For this numerical experiment the maximum gap near the Fermi level and maximum atomic spin moment of 14 point defects in crystals that contain tungsten were calculated with PBEsol, using VASP, and the results are collected in the following table.

```
crystal,crystal structure,defect,max. gap near the Fermi level (eV),max. spin moment of an atom (μB)
MnWO4,P2/c,"O vacancy (next to 1 Mn and 2 W), cell of 23 atoms",0.299,4.3
WO3,P4/mmm,"W interstitial, −0.5% biaxial strain in the (001) plane, cell of 33 atoms",0.971,1.8
WSeS,–,"W-on-S antisite, sheet, cell of 36 atoms",0.789,1.3
MgZnW2O8,P2,"W vacancy (site 2 of 2), cell of 23 atoms",2.271,1.0
Na2WO4,spinel,"Na-on-W antisite, cell of 56 atoms",3.992,0.9
CsNbWO6,Imma,"W vacancy, cell of 35 atoms",2.175,0.6
W3MoO12,P4,"N-doped, cell of 32 atoms",0.214,0.4
WMoTe2S2,–,"25% V, sheet",0.871,0.4
Li12WMoN8,P-4m2,"N vacancy (next to 6 Li and 1 Mo), cell of 43 atoms",1.352,0.3
WPbO4,I4_1/a,"P-doped, cell of 24 atoms",1.140,0.3
Cu2WS4,–,"6.25% As, sheet",1.114,0.2
WS2,–,"N-doped, sheet, cell of 36 atoms",1.463,0.2
WMoSe4,–,"W vacancy, sheet, cell of 35 atoms",0.753,0.2
WMoO6,P4/nmm,"O vacancy (next to 1 Mo), cell of 31 atoms",0.302,0.0
```

The maximum gap near the Fermi level spans a range from 0.214 eV for N-doped W3MoO12 up to 3.992 eV for the Na-on-W antisite in Na2WO4. The values of maximum atomic spin moment give no useful indication of the maximum gap near the Fermi level within this set of crystals. The mean maximum gap near the Fermi level amounts to 0.698 eV among the 5 crystals that contain molybdenum and to 1.579 eV among the remaining ones.